# Band gap and effective hole mass across a set of crystals that contain yttrium

Using FLEUR MaX-R8.1 with LDA, I calculated the band gap and effective hole mass of 13 crystals that contain yttrium, as listed below. The structures were not relaxed in these runs, as that had already been done with PBE.

```
crystal            band gap (eV)  hole mass (mₑ)
YScInN3 (I4mm)               0.6             0.4
LaYGa2O6 (P4/mmm)            2.9             0.8
LiYSeO (P3m1)                1.3             0.6
YGa2N3 (P-3m1)               1.0             0.7
LuYO3 (R-3c)                 3.0             0.8
YTaO4 (P-4m2)                2.3             1.4
Y2GaInN4 (I-4m2)             1.4             0.9
YSc2AlN4 (Cccm)              0.3             0.3
YGaO3 (R-3c)                 3.6             1.1
LuYAl2O6 (P-3m1)             3.4             1.2
Y2ScInN4 (I-4m2)             0.7             0.4
YNbO4 (P-4m2)                1.6             1.4
LiYSO (P3m1)                 2.0             0.8
```

There was a general tendency for a larger band gap to go with a larger effective hole mass. This did not hold for LuYO3 compared with YNbO4. With a larger band gap of 3.0 eV against 1.6 eV, LuYO3 still had a smaller effective hole mass, 0.8 mₑ against 1.4 mₑ. Taking only the 3 crystals that contain scandium, I got a mean band gap of 0.5 eV. The others gave a mean of 2.2 eV.